Each row is one of 12 crystals that contain cobalt, with its calculated volume per atom, shear modulus and bulk modulus. The method was MACE-MPA-0, and the program was MACE.

```json
[
  {"crystal": "Al5CoAg", "structure": "Cm", "volume per atom (Å³)": 15.19, "shear modulus (GPa)": 31.2, "bulk modulus (GPa)": 89.72},
  {"crystal": "ScCoBC", "structure": "P4mm", "volume per atom (Å³)": 10.65, "shear modulus (GPa)": 54.8, "bulk modulus (GPa)": 172.69},
  {"crystal": "Ce2CoO4", "structure": "I4/mmm", "volume per atom (Å³)": 13.27, "shear modulus (GPa)": 47.2, "bulk modulus (GPa)": 136.27},
  {"crystal": "Fe3CoNi8", "structure": "Pmmm", "volume per atom (Å³)": 11.18, "shear modulus (GPa)": 101.7, "bulk modulus (GPa)": 206.26},
  {"crystal": "TaAlCoRu", "structure": "P4mm", "volume per atom (Å³)": 13.99, "shear modulus (GPa)": 96.4, "bulk modulus (GPa)": 222.63},
  {"crystal": "CoNiB2", "structure": "P2_1/m", "volume per atom (Å³)": 7.90, "shear modulus (GPa)": 116.2, "bulk modulus (GPa)": 254.12},
  {"crystal": "VCoP2", "structure": "P6_3/mmc", "volume per atom (Å³)": 12.32, "shear modulus (GPa)": 94.5, "bulk modulus (GPa)": 197.46},
  {"crystal": "MnFe2Co", "structure": "Imma", "volume per atom (Å³)": 11.63, "shear modulus (GPa)": 81.9, "bulk modulus (GPa)": 161.99},
  {"crystal": "KAl9Co2", "structure": "P6/mmm", "volume per atom (Å³)": 17.90, "shear modulus (GPa)": 44.5, "bulk modulus (GPa)": 71.28},
  {"crystal": "Ti3Co3SiGe2", "structure": "P-62m", "volume per atom (Å³)": 13.49, "shear modulus (GPa)": 71.1, "bulk modulus (GPa)": 181.90},
  {"crystal": "Al2Co3Ag3", "structure": "Fmmm", "volume per atom (Å³)": 14.29, "shear modulus (GPa)": 53.5, "bulk modulus (GPa)": 126.25},
  {"crystal": "ZnCo3Au3Pd", "structure": "P4mm", "volume per atom (Å³)": 14.64, "shear modulus (GPa)": 56.5, "bulk modulus (GPa)": 153.48}
]
```

Where the shear modulus is higher, the bulk modulus is mostly higher too. One exception is Fe3CoNi8. Its shear modulus is higher than that of TaAlCoRu, 101.7 GPa against 96.4 GPa. Yet its bulk modulus is lower, 206.26 GPa against 222.63 GPa.